### Table of Young's modulus, linear thermal expansion coefficient at 300 K, Poisson's ratio and transverse speed of sound for crystals of space group P-43m

The table lists Young's modulus, linear thermal expansion coefficient at 300 K, Poisson's ratio and transverse speed of sound for 8 crystals of space group P-43m, calculated with PET-OMAD-S in UPET 0.3.1.

| crystal | Young's modulus (GPa) | linear thermal expansion at 300 K (×10⁻⁶/K) | Poisson's ratio | transverse speed of sound (km/s) |
|---|---|---|---|---|
| Cd4TeSe3 | 38.7 | 3.9 | 0.36 | 1.58 |
| Mg4Ag3PdSb4 | 56.2 | 17.8 | 0.36 | 1.80 |
| Zn4Te3S | 64.2 | 8.6 | 0.30 | 2.12 |
| In4SbP3 | 71.4 | 6.5 | 0.29 | 2.33 |
| Al4SbP3 | 94.2 | 3.3 | 0.28 | 3.50 |
| Ga4SbP3 | 102.0 | 5.8 | 0.26 | 2.96 |
| Lu3YNi4Sb4 | 140.3 | 12.0 | 0.28 | 2.44 |
| B4SbP3 | 258.8 | 3.5 | 0.19 | 5.12 |

- The Poisson's ratio and the transverse speed of sound tend to move in opposite directions: a higher Poisson's ratio usually comes with a lower transverse speed of sound.
- The tendency does not hold for Al4SbP3 and Ga4SbP3. The Poisson's ratio of Al4SbP3 is higher, at 0.28 against 0.26, but its transverse speed of sound is higher: 3.50 km/s against 2.96 km/s.
- Replacing one element by its heavier group neighbours, as in B4SbP3 0.19, Al4SbP3 0.28, Ga4SbP3 0.26, In4SbP3 0.29, moves the Poisson's ratio in both directions.